For 16 crystals of space group P-4m2 that contain tellurium, the lattice parameter a, formation energy and band gap were calculated with PBE using GPAW, and the results are given in the following table. The mean atomic mass did not come from the calculations. It was obtained directly from the formula of each crystal.

| crystal | mean atomic mass (u) | a (Å) | formation energy (eV/atom) | band gap (eV) |
|---|---|---|---|---|
| InCuTe2 | 108.4 | 4.46 | -0.281 | 0.000 |
| ZrSnTe4 | 120.1 | 5.01 | -0.327 | 0.000 |
| Li2FeTe2 | 65.0 | 4.40 | -0.479 | 0.000 |
| HgCdTe2 | 142.1 | 4.68 | -0.329 | 0.000 |
| KCuTeN2 | 51.7 | 4.02 | 0.710 | 0.000 |
| AgInTe2 | 119.5 | 4.59 | -0.286 | 0.000 |
| Li2TaTe2 | 90.0 | 4.03 | -0.201 | 0.000 |
| Li2VTe2 | 64.0 | 4.52 | -0.548 | 0.000 |
| MgCu2Te2 | 81.3 | 4.63 | -0.273 | 0.000 |
| MnHgTe2 | 127.7 | 4.60 | -0.129 | 0.000 |
| Li2CrTe2 | 64.2 | 4.46 | -0.539 | 0.000 |
| Cd2TeSe | 107.8 | 4.52 | -0.534 | 0.422 |
| LiInTe2 | 94.2 | 4.53 | -0.629 | 0.842 |
| Zn2TeS | 72.6 | 4.12 | -0.585 | 0.915 |
| MgMnTe2 | 83.6 | 4.51 | -0.491 | 1.735 |
| Be2TeSe | 56.1 | 3.84 | -0.548 | 1.902 |

The lattice parameter a and the mean atomic mass generally rose together: a larger lattice parameter a mostly went with a higher mean atomic mass. Compared with Li2TaTe2, Li2VTe2 had a larger lattice parameter a, 4.52 Å against 4.03 Å, and yet a lower mean atomic mass, 64.0 u against 90.0 u, contrary to the tendency.

Of the crystals in the table, ZrSnTe4 had the largest lattice parameter a, at 5.01 Å, and Be2TeSe the smallest, at 3.84 Å. For KCuTeN2 and Li2TaTe2, the lattice parameter a was close (4.02 Å and 4.03 Å), whereas the mean atomic mass was not: 51.7 u for KCuTeN2 and 90.0 u for Li2TaTe2.

With PBE, band gaps generally come out smaller than those found by measurement.